Calculated values of effective electron mass and effective hole mass are tabulated for 10 crystals of space group Pm. The method is TPSS and the program VASP. The crystal structures had previously been relaxed with r2SCAN. The mean atomic mass needs no calculation beyond the formula itself.

```
crystal      mean atomic mass (u)  electron mass (mₑ)  hole mass (mₑ)
Al5InSb5As                  77.79                0.10            0.17
Al5InSb2As4                 66.08                0.14            0.20
Al5InSbAs5                  62.18                0.19            0.24
Al5InP4N2                   33.47                0.22            0.36
Si7PbC8                     31.24                0.27            0.60
Si7SnC8                     25.71                0.34            0.65
ZrSi7C8                     23.99                0.44            1.09
TaNb2AsO10                  42.98                0.77            1.69
TaNb2SbO10                  46.32                0.72            1.72
Ta2NbVO10                   47.55                1.72            2.50
```

On the whole, the effective hole mass is larger where the effective electron mass is larger. The tendency does not hold for TaNb2AsO10 and TaNb2SbO10. Although TaNb2AsO10 has the larger effective electron mass of the two (0.77 mₑ, 0.72 mₑ), its effective hole mass of 1.69 mₑ is smaller than the 1.72 mₑ of TaNb2SbO10. Crystals that contain niobium (3 of them) have an average effective electron mass of 1.07 mₑ, and the others one of 0.24 mₑ.